Table of volume per atom, elastic constant C44 and maximum zone-centre phonon frequency without LO shift for crystals of space group P-6m2

Here we look at 16 crystals of space group P-6m2. Their volume per atom, elastic constant C44 and maximum zone-centre phonon frequency without LO shift were calculated in LAMMPS 22 Jul 2025 with EAM, and the table below shows the results.

```
crystal  volume per atom (Å³)  C44 (GPa)  max. phonon at Γ, no LO shift (cm⁻¹)
Co5Pd                   11.88         55                                   310
Co5Cu3                  11.44         47                                   309
Co2NiCu                 11.27         54                                   306
Co3Pd                   12.21         53                                   301
TaCo6W                  12.16         47                                   299
Ni5Pd                   11.76         46                                   297
Fe2CoNi                 11.28         42                                   295
Ni3Pd                   12.14         42                                   287
Co2CuAg                 13.02         41                                   270
TiTaCu2                 14.66         32                                   264
CoCu2Ag                 13.32         26                                   264
Fe9Ni                   11.79         30                                   263
Fe3Pd                   12.69         35                                   252
Fe2Pd                   12.91         36                                   251
NiAg9                   16.69         25                                   215
TiTaAg2                 17.74         16                                   210
```

The maximum zone-centre phonon frequency without LO shift ranges from 210 cm⁻¹ for TiTaAg2 up to 310 cm⁻¹ for Co5Pd. As a rule, though not without exceptions, the crystals whose elastic constant C44 is higher are also those whose maximum zone-centre phonon frequency without LO shift is higher. Contrary to this tendency, Fe2Pd has a higher elastic constant C44 than CoCu2Ag (36 GPa against 26 GPa), while its maximum zone-centre phonon frequency without LO shift is lower (251 cm⁻¹ against 264 cm⁻¹). Averaged over the 4 crystals that contain silver, the maximum zone-centre phonon frequency without LO shift comes to 240 cm⁻¹, compared with 286 cm⁻¹ for the rest of the table.